**Minimum direct gaps in crystals of space group C2/c**

Calculations with PBE0@PBE in GPAW give the minimum direct gaps of the 16 crystals of space group C2/c shown in the table. Structures had previously been relaxed with PBEsol. The mean atomic mass follows directly from the composition and is not a result of the calculations.

| crystal | minimum direct gap (eV) | mean atomic mass (u) |
|---|---|---|
| Ba2HgO3 | 3.335 | 87.21 |
| Hg2P3Cl | 2.921 | 88.26 |
| SnO2 | 3.481 | 50.24 |
| YTaO4 | 6.750 | 55.64 |
| Ga2O3 | 5.113 | 37.49 |
| LiMgBO3 | 7.307 | 15.01 |
| Al2Ge2O7 | 6.263 | 28.29 |
| MgGeO3 | 5.425 | 28.99 |
| LaTaO4 | 6.795 | 63.98 |
| CO2 | 10.357 | 14.67 |
| In2O3 | 3.337 | 55.53 |
| Al2O3 | 7.211 | 20.39 |
| LiNbO3 | 6.371 | 29.57 |
| K2Sn2Se5 | 2.502 | 78.94 |
| LuTaO4 | 6.761 | 69.99 |
| CsReN2F2 | 2.650 | 64.19 |

A larger minimum direct gap tends to go with a lower mean atomic mass. Although the minimum direct gap of LaTaO4 is larger than that of MgGeO3 (6.795 eV against 5.425 eV), its mean atomic mass is higher (63.98 u against 28.99 u).

The series Al2O3 7.211 eV, Ga2O3 5.113 eV, In2O3 3.337 eV, differing by one element down a group, shows a minimum direct gap falling at every step. Averaged over the 13 crystals that contain oxygen, the minimum direct gap is 6.039 eV, compared with 2.691 eV for the rest.